**Results for crystals that contain tungsten: mean nearest-neighbour distance, density and formation energy**

The following table contains calculated mean nearest-neighbour distance, density and formation energy for 13 crystals that contain tungsten. The calculations were done with PBE in SIESTA.

| crystal | structure | mean nearest-neighbour distance (Å) | density (g/cm³) | formation energy (eV/atom) |
|---|---|---|---|---|
| WSe3 | P6/mmm | 2.49 | 5.23 | 0.2060 |
| ZrHfTiWSi8 | P2 | 2.58 | 6.63 | −0.4622 |
| CaZnW2O8 | P2 | 1.91 | 6.65 | −2.3247 |
| Nb2WMoO8 | Pmmm | 2.01 | 7.05 | −2.2236 |
| HfWS4 | P-4m2 | 2.50 | 7.26 | −0.7441 |
| ZnCdW2O8 | P2 | 1.91 | 7.55 | −1.9018 |
| WMoSi4 | Cmme | 2.62 | 7.90 | −0.4104 |
| Nb2IrWO8 | Cmm2 | 2.01 | 8.19 | −2.0046 |
| Ta2Nb2WMoP6 | Amm2 | 2.50 | 9.02 | −0.8436 |
| HfWO4 | Pmmm | 2.04 | 9.68 | −2.6213 |
| TaW4Mo3 | Pm | 2.62 | 15.09 | 0.0754 |
| Ru2W3Mo | Amm2 | 2.72 | 15.19 | 0.1712 |
| CoNiIrW | Pmmm | 2.60 | 15.89 | −0.0885 |

Crystals with a higher formation energy tend to have a larger mean nearest-neighbour distance as well, although the trend is not without exceptions. The tendency does not hold for WSe3 and WMoSi4. The formation energy of WSe3 is higher (0.2060 eV/atom, against −0.4104 eV/atom for WMoSi4). Its mean nearest-neighbour distance is smaller (2.49 Å, against 2.62 Å). The calculations used PBE, which usually gives slightly larger volumes than measurement and hence slightly lower densities.